Transverse speed of sound, volume per atom and static permittivity of crystals of four elements from calculation

We calculated the transverse speed of sound, volume per atom and static permittivity of 11 crystals of four elements with PBEsol, using Quantum ESPRESSO, and collect the results in the table below.

| crystal | structure | transverse speed of sound (km/s) | volume per atom (Å³) | static relative permittivity |
|---|---|---|---|---|
| CsKHCl | P4mm | 1.5 | 32.560 | 6.29 |
| RbKMg2F6 | Fm-3m | 3.6 | 13.050 | 6.77 |
| Cs2SnBr3Cl3 | Fmm2 | 1.2 | 33.065 | 6.94 |
| MgBeCdS3 | P3m1 | 2.4 | 20.314 | 8.65 |
| Sr2SiCN4 | C2/m | 2.3 | 17.579 | 9.07 |
| Al2GaBN4 | I-42m | 5.9 | 9.363 | 9.65 |
| BeCdSeS | Pmm2 | 2.5 | 20.420 | 9.80 |
| K2Li2TeS | Imma | 2.2 | 25.179 | 10.54 |
| SrCaOsH6 | F-43m | 2.6 | 11.080 | 11.32 |
| Sc2Al3InN6 | P-3m1 | 5.4 | 9.959 | 29.83 |
| MgZrAlIr | F-43m | 2.8 | 16.322 | 37.44 |

In general, the volume per atom decreases as the transverse speed of sound increases, so that a higher transverse speed of sound mostly goes with a smaller volume per atom. For BeCdSeS and Sr2SiCN4 the trend is reversed: BeCdSeS has the higher transverse speed of sound of the two (2.5 km/s against 2.3 km/s), while its volume per atom is larger (20.420 Å³ against 17.579 Å³). A mean transverse speed of sound of 4.7 km/s is found for the 3 crystals that contain aluminium, and one of 2.3 km/s for all others. With a transverse speed of sound of 5.9 km/s, Al2GaBN4 stands at the upper end of the range, while Cs2SnBr3Cl3, at 1.2 km/s, marks the lower end.